Calculated change in volume per atom and distance to the site's neighbours for point defects in crystals that contain germanium

We calculated change in volume per atom and distance to the site's neighbours for 11 point defects in crystals that contain germanium. All values come from PBEsol calculations carried out in GPAW 26.7.0.

| crystal | crystal structure | defect | change in volume (%) | mean distance to neighbours (Å) |
|---|---|---|---|---|
| SiGe6Sn5 | P3m1 | 16.7% Sb | 4.6 | 2.7862 |
| Si5Ge6Sn | Pmm2 | Bi-doped, cell of 24 atoms | 3.0 | 2.7617 |
| Ge | P6_3/mmc | 25% Sb, +1.5% biaxial strain in the (0001) plane | 12.5 | 2.7055 |
| Si5Ge3 | P-43m | 5% Sb | 1.5 | 2.6151 |
| Si3Ge3N8 | Pm | 12.5% Se | 7.0 | 2.5522 |
| Si4Ge5Sn3 | P3m1 | 16.7% Al | -1.5 | 2.5043 |
| Si7Ge5 | Cm | 7.14% Al | 0.9 | 2.4520 |
| Si5Ge | Pm | 5% Ga | 0.7 | 2.4069 |
| Si2Ge3C | P3m1 | 8.33% Al | -0.1 | 2.3696 |
| GeSn2C | R3m | In-doped, cell of 28 atoms | -0.8 | 2.3599 |
| Si13Ge3 | Cm | 3.85% P | -0.8 | 2.3513 |

Crystals with a larger distance to the site's neighbours tend to have a larger change in volume per atom as well, though not in every case. A departure from this pattern is seen for Si4Ge5Sn3 with 16.7% Al and Si2Ge3C with 8.33% Al. Their distances to the site's neighbours are 2.5043 Å and 2.3696 Å, so Si4Ge5Sn3 with 16.7% Al has the larger distance to the site's neighbours, but the changes in volume per atom are -1.5 % and -0.1 %, so the change in volume per atom of Si4Ge5Sn3 with 16.7% Al is smaller.